Values of band gap and Debye temperature in crystals that contain zinc

The table lists the band gap and Debye temperature of 6 crystals that contain zinc, calculated with vdW-DF-cx in SIESTA. The column for mean atomic mass reflects only the formula of each crystal, not any calculated property.

```json
[
  {"crystal": "ZnAg2SnS4", "structure": "I-42m", "band gap (eV)": 0.190, "elastic Debye temperature (K)": 217.7, "mean atomic mass (u)": 66},
  {"crystal": "CaZnTe2", "structure": "R-3m", "band gap (eV)": 0.516, "elastic Debye temperature (K)": 218.2, "mean atomic mass (u)": 90},
  {"crystal": "ZnCuAgSnS4", "structure": "I-4", "band gap (eV)": 0.000, "elastic Debye temperature (K)": 241.2, "mean atomic mass (u)": 60},
  {"crystal": "MgZn4Se2S3", "structure": "R3m", "band gap (eV)": 1.751, "elastic Debye temperature (K)": 286.0, "mean atomic mass (u)": 54},
  {"crystal": "Cu2ZnSnS4", "structure": "I-42m", "band gap (eV)": 0.000, "elastic Debye temperature (K)": 307.6, "mean atomic mass (u)": 55},
  {"crystal": "ZnO", "structure": "P4_2/mnm", "band gap (eV)": 0.962, "elastic Debye temperature (K)": 385.3, "mean atomic mass (u)": 41}
]
```

- Of all entries, the highest Debye temperature belongs to ZnO (385.3 K) and the lowest Debye temperature to ZnAg2SnS4 (217.7 K).
- A higher Debye temperature tends to go with a lower mean atomic mass, although not in every case.
- One departure from the trend concerns CaZnTe2 and ZnAg2SnS4. The Debye temperature is 218.2 K for CaZnTe2 and 217.7 K for ZnAg2SnS4, while the mean atomic mass is 90 u and 66 u respectively, so the mean atomic mass of CaZnTe2 is higher.
- The Debye temperature hardly distinguishes ZnAg2SnS4 from CaZnTe2, at 217.7 K and 218.2 K, whereas the mean atomic mass differs clearly: 66 u against 90 u.